Table of shear modulus and Debye temperature for crystals of space group P-42_1m that contain oxygen

For 13 crystals of space group P-42_1m that contain oxygen, the shear modulus and Debye temperature were calculated with MACE-MPA-0 using MACE 0.3.16 and are given below. Unlike the other columns, the mean atomic mass requires no calculation beyond the formula.

| crystal | mean atomic mass (u) | shear modulus (GPa) | elastic Debye temperature (K) |
|---|---|---|---|
| TiVO4 | 27.1 | 86.08 | 684 |
| MgAs2O6 | 30.0 | 81.69 | 625 |
| Y2Si3N4O3 | 30.5 | 92.96 | 679 |
| TiNbO4 | 34.1 | 73.95 | 573 |
| La2Si3N4O3 | 38.8 | 81.36 | 572 |
| VSnO4 | 38.9 | 87.19 | 580 |
| MgSb2O6 | 40.4 | 74.89 | 530 |
| TiTaO4 | 48.8 | 76.89 | 488 |
| HfVO4 | 48.9 | 90.22 | 528 |
| TaVO4 | 49.3 | 90.14 | 525 |
| HfGeO4 | 52.5 | 99.79 | 530 |
| TaNbO4 | 56.3 | 73.53 | 451 |
| MgBi2O6 | 59.8 | 45.09 | 348 |

In general, the mean atomic mass is lower where the Debye temperature is higher. HfGeO4 and TiTaO4 run against this tendency. The Debye temperature is 530 K for HfGeO4 and 488 K for TiTaO4, but the mean atomic mass of HfGeO4, 52.5 u, is higher than that of TiTaO4, 48.8 u. Among these crystals, the Debye temperature is highest for TiVO4, at 684 K, and lowest for MgBi2O6, at 348 K. The series TiVO4 684 K, TiNbO4 573 K, TiTaO4 488 K differs in one element only, taken down its group, and the Debye temperature decreases throughout.